Table of band gap, maximum atomic spin moment and density for crystals that contain potassium

This table covers 9 crystals that contain potassium. For each it gives band gap, maximum atomic spin moment and density, as calculated with r2SCAN using VASP 6.6.1.

| crystal | structure | band gap (eV) | max. spin moment of an atom (μB) | density (g/cm³) |
|---|---|---|---|---|
| KRu2BiO6 | Imm2 | 0.0 | 1.399 | 7.5 |
| KLaRu2O6 | I-42m | 0.0 | 1.401 | 6.5 |
| KLaRu2O6 | P4/mmm | 0.0 | 1.397 | 6.5 |
| KFe2As2 | I4/mmm | 0.0 | 1.832 | 5.1 |
| K2ReI6 | Fm-3m | 1.3 | 2.519 | 4.6 |
| CsRbKCrF6 | F-43m | 3.6 | 2.847 | 4.0 |
| KFeF3 | cubic perovskite | 0.0 | 3.721 | 3.7 |
| KNaNiF4 | I4mm | 3.4 | 1.703 | 3.4 |
| K2CoF6 | Fm-3m | 0.8 | 3.456 | 3.1 |

Most pairs of crystals follow one pattern. The one with the higher density has the smaller maximum atomic spin moment. K2ReI6 and KNaNiF4 go against this. The density of K2ReI6 is higher, 4.6 g/cm³ against 3.4 g/cm³. Yet its maximum atomic spin moment is larger, 2.519 μB against 1.703 μB. The maximum atomic spin moment is largest for KFeF3 (3.721 μB) and smallest for KLaRu2O6 (P4/mmm) (1.397 μB).